The table lists the formation energy, density of states near the Fermi level and density of 11 crystals of space group C2/m, calculated with PBEsol in GPAW 26.7.0.

```
crystal      formation energy (eV/atom)  DOS within 0.2 eV of the Fermi level (states/eV per atom)  density (g/cm³)
Zn4TeSe2S                         −0.38                                                      0.170              6.4
TaPt2Te2Se4                       −0.32                                                      0.686              9.0
Ta2Mo3                            −0.10                                                      0.544             13.4
NaHfGa8                           −0.10                                                      0.337              6.7
V2W3                              −0.07                                                      0.644             14.8
InCu2                              0.04                                                      0.247              9.1
Al2P3                              0.05                                                      0.164              2.6
In4Cu                              0.07                                                      0.436              7.8
Hg2P3                              0.08                                                      0.169              7.2
Re2W5                              0.08                                                      0.735             19.9
Ge3Pb                              0.18                                                      0.130              6.5
```

Of all entries, Re2W5 has the highest density of states near the Fermi level, at 0.735 states/eV per atom, and Ge3Pb the lowest density of states near the Fermi level, at 0.130 states/eV per atom. Crystals with a higher density of states near the Fermi level mostly have a higher density as well. The tendency does not hold for TaPt2Te2Se4 and Ta2Mo3. Although TaPt2Te2Se4 has a higher density of states near the Fermi level (0.686 states/eV per atom against 0.544 states/eV per atom), its density is lower than that of Ta2Mo3 (9.0 g/cm³ against 13.4 g/cm³).